### Crystals of space group Cmmm, calculated net spin moments per atom

Calculated values (vdW-DF-C09, SIESTA) of the net spin moments per atom are tabulated for 9 crystals of space group Cmmm. Relaxation of the structures had been done with PBE in advance. The column of mean atomic mass was obtained from the formula alone.

| crystal | mean atomic mass (u) | net moment per atom (μB) |
|---|---|---|
| NbVO4 | 34.6 | 0.311 |
| VIr3O8 | 63.0 | 0.051 |
| MnNiCl4 | 42.6 | 0.500 |
| NbRuO4 | 43.0 | 0.137 |
| MnNiH4 | 19.6 | 0.550 |
| MnNiF4 | 31.6 | 0.500 |
| Ta3VO8 | 60.1 | 0.261 |
| TiTaO4 | 48.8 | 0.115 |
| Nb3VO8 | 38.1 | 0.261 |

A higher mean atomic mass tends to go with a smaller net spin moment per atom, though not in every case. An exception is MnNiCl4: its mean atomic mass is higher than that of NbVO4 (42.6 u against 34.6 u), yet its net spin moment per atom is larger (0.500 μB against 0.311 μB). MnNiCl4 (mean atomic mass 42.6 u, net spin moment per atom 0.500 μB) and NbRuO4 (mean atomic mass 43.0 u, net spin moment per atom 0.137 μB) match in the one property but not in the other.